### Lattice parameters a across a set of crystals of space group Im-3m that contain palladium

In this section we turn to 9 crystals of space group Im-3m that contain palladium, whose lattice parameters a were calculated with PBE using VASP and are set out in the table below. The column of mean atomic masses is derived from the formulae and does not depend on the calculations.

| crystal | mean atomic mass (u) | a (Å) |
|---|---|---|
| Dy6Mg4Ni12Pd | 82 | 9.15 |
| La6Ni12Ag4Pd | 90 | 9.39 |
| La6Mn4Pd13 | 106 | 9.82 |
| Li4Nd6Mn12Pd | 72 | 9.68 |
| Tb6Cd4Ni12Pd | 96 | 9.23 |
| Y6Fe4Pd13 | 93 | 9.50 |
| Mn4Pd7Ge6 | 82 | 8.18 |
| La6Zn4Co12Pd | 83 | 9.27 |
| Nd6Mg4Co12Pd | 77 | 9.35 |

The largest lattice parameter a in the table belongs to La6Mn4Pd13 and the smallest to Mn4Pd7Ge6, the two values being 9.82 Å and 8.18 Å. If one sets the mean atomic mass against the lattice parameter a, no consistent pattern emerges for these crystals.